# Computed maximum atomic spin moments for crystals that contain barium

Using PBE as implemented in CP2K, we computed the maximum atomic spin moments of 12 crystals that contain barium. The table below summarizes these values. All structures had previously been relaxed with PBEsol, a different method from the one used for the properties. The mean atomic mass is included for reference and is obtained from the formula alone, not from the calculations.

\begin{tabular}{lrrr}
\hline
crystal & structure & mean atomic mass (u) & max. spin moment of an atom (μB) \\
\hline
Ba3Mn2Se8 & R-3m & 88.74 & 2.3 \\
Ba3RuSn2O9 & P-3m1 & 59.63 & 1.5 \\
Ba3Ru2SnO9 & P-3m1 & 58.46 & 0.0 \\
Ba3LiRuO6 & R-3c & 56.00 & 0.0 \\
Ba2VSiS6 & P-3m1 & 54.60 & 1.2 \\
Ba2NbFeO6 & Fm-3m & 51.94 & 4.1 \\
BaMnO3 & R-3m & 48.05 & 2.8 \\
BaSrFeCuO6 & F-43m & 44.03 & 0.0 \\
BaSrTiMnO6 & Pmmm & 42.37 & 2.7 \\
Ba2CoSi2O7 & P-42\_1m & 41.81 & 2.7 \\
BaTi3O6 & R32 & 37.69 & 1.1 \\
BaMoP2O8 & C2/m & 35.27 & 0.0 \\
\hline
\end{tabular}

Averaged over the 3 crystals that contain manganese, the maximum atomic spin moment is 2.6 μB, compared with 1.2 μB for the remaining ones. Within this table, the maximum atomic spin moment and the mean atomic mass show no clear relation to each other.